### Results for crystals of four elements: net spin moment per atom and band gap on the k-point mesh

I used VASP with PBE+U to calculate the net spin moment per atom and band gap on the k-point mesh for 10 crystals of four elements. The table gives the values I obtained. Gaps under 0.1 eV are given as zero.

| crystal | net moment per atom (μB) | gap on the k-point mesh (eV) |
|---|---|---|
| MnBPO5 (P3_121) | 0.21 | 4.2 |
| Li2FePdF7 (Imma) | 0.27 | 0.7 |
| V8Mn2O15F5 (Amm2) | 0.63 | 0.0 |
| La8CoNi3O17 (C2) | 0.17 | 0.3 |
| CsMn4O5F (P-4m2) | 0.00 | 0.0 |
| SrFe3Ge4O12 (C2) | 0.20 | 1.5 |
| Cs2Mn3GeF12 (R-3m) | 0.28 | 2.4 |
| GdGa8Cu2Rh2 (Fmmm) | 0.00 | 0.0 |
| Sr2MnSeO6 (C2/m) | 0.00 | 0.6 |
| Ba6VMn3O14 (Amm2) | 0.42 | 0.0 |

The band gap on the k-point mesh and the net spin moment per atom do not seem to be related in any clear way here. Not all of these crystals are necessarily possible to make, and calculations like mine cannot show which are. Some exist only on paper.